Crystals that contain vanadium: mean nearest-neighbour distance and electron–phonon coupling constant

Each of the 13 crystals that contain vanadium below appears with its mean nearest-neighbour distance and electron–phonon coupling constant. The values come from calculations with r2SCAN in the unnamed plane-wave code.

| crystal | structure | mean nearest-neighbour distance (Å) | electron–phonon coupling λ |
|---|---|---|---|
| V2AlC | P6_3/mmc | 2.188 | 0.36 |
| Nb3VN4 | Pmm2 | 2.155 | 0.20 |
| V2W3N5 | P-6m2 | 2.127 | 0.66 |
| Ti2VSi2 | P4/mbm | 2.453 | 0.19 |
| VMo2N3 | R32 | 2.124 | 0.64 |
| Ti2VSi4Ge2 | C222 | 2.550 | 0.25 |
| V7Ru | Im-3m | 2.577 | 1.33 |
| Nb2V2CN3 | P3m1 | 2.123 | 0.72 |
| VAs | NiAs type | 2.490 | 0.26 |
| V3Mo5 | Im-3m | 2.670 | 0.27 |
| VWN | R3m | 2.067 | 0.72 |
| V3B2 | P4/mbm | 2.081 | 0.18 |
| VAl2Mo5 | P-4m2 | 2.521 | 0.25 |

The electron–phonon coupling constant ranges from 0.18 for V3B2 to 1.33 for V7Ru. Knowing the mean nearest-neighbour distance of a crystal here tells little about its electron–phonon coupling constant.